## Values of mean nearest-neighbour distances for crystals of space group R-3m

Calculated mean nearest-neighbour distances are given here for 8 crystals of space group R-3m. The method is PBE, and the program is SIESTA 5.4.2. Unlike the other columns, the mean atomic mass follows directly from the formula.

```
crystal  mean nearest-neighbour distance (Å)  mean atomic mass (u)
CaTi4S8                                2.470                    38
NaYO2                                  2.366                    36
IrRu                                   2.713                   147
CsLaS2                                 3.095                    84
Li                                     3.033                     7
NaBiS2                                 2.894                    74
TiIn                                   3.013                    81
InBiN2                                 2.453                    88
```

The mean nearest-neighbour distance is largest for CsLaS2 (3.095 Å). It is smallest for NaYO2 (2.366 Å). The mean atomic mass does not follow the mean nearest-neighbour distance in any clear way here. Compare Li and TiIn. Their mean nearest-neighbour distance is almost equal: 3.033 Å and 3.013 Å. Their mean atomic mass is not: 7 u and 81 u.